Using PBEsol as implemented in Quantum ESPRESSO 7.5, the substitution energy and gap between filled and empty levels of 10 gold-doped crystals were calculated. The results are shown below.

```
crystal,crystal structure,defect,substitution energy (eV),gap between filled and empty levels (eV)
LiTaO3,R3c,"Au-doped, cell of 70 atoms",11.5,1.874
BeF2,P6_222,"Au-doped, cell of 27 atoms",8.3,0.746
Mg5ZnO6,Cmmm,"Au-doped, cell of 48 atoms",7.8,0.533
PbCl2,Pnma,"Au-doped, cell of 24 atoms",3.6,0.327
Mg3ZnO4,Cmmm,"Au-doped, cell of 32 atoms",5.0,0.055
MgScGaO4,R3m,"Au-doped, cell of 28 atoms",7.3,0.038
ZnGaTlO4,R3m,"Au-doped, cell of 28 atoms",4.4,0.000
Cu2ZnSnS4,I-4,"Au-doped, cell of 32 atoms",1.8,0.000
HgCdSe2,P3m1,"Au-doped, cell of 36 atoms",1.9,0.000
Co3IrSi3Ge,R3,"Au-doped, cell of 32 atoms",2.4,0.000
```

In general, the substitution energy tends to be higher where the gap between filled and empty levels is larger, though not in every case. Au-doped PbCl2 goes against this trend. Its gap between filled and empty levels is larger than that of Au-doped MgScGaO4, 0.327 eV against 0.038 eV. Yet its substitution energy is lower, 3.6 eV against 7.3 eV.